Here we collect 8 crystals of space group Pmn2_1 that contain phosphorus. For each, the lattice parameter b and mean nearest-neighbour distance were calculated with PBEsol, using SIESTA.

```
crystal     b (Å)  mean nearest-neighbour distance (Å)
Li3PS4      6.571                                2.189
Ga2AsP      7.902                                2.392
GaInP2      6.986                                2.416
Ga2InSbAsP  8.320                                2.491
Au3PS4      6.802                                2.213
Cu3PS4      6.277                                2.163
GaAlP2      6.694                                2.370
Ag3PS4      6.926                                2.236
```

There is a general tendency for the lattice parameter b to be larger in crystals whose mean nearest-neighbour distance is larger. Compare GaInP2 with Ga2AsP. Although the mean nearest-neighbour distance of GaInP2 (2.416 Å) is larger than that of Ga2AsP (2.392 Å), the lattice parameter b of GaInP2 (6.986 Å) is smaller than that of Ga2AsP (7.902 Å). Ga2InSbAsP has the largest lattice parameter b of the table, 8.320 Å. At the other end is Cu3PS4, with 6.277 Å. The mean lattice parameter b is 6.644 Å among the 4 crystals that contain sulfur and 7.476 Å among the rest. The series Cu3PS4 6.277 Å, Ag3PS4 6.926 Å, Au3PS4 6.802 Å changes only one element, taken from successive rows of one group. The lattice parameter b goes up at some steps and down at others.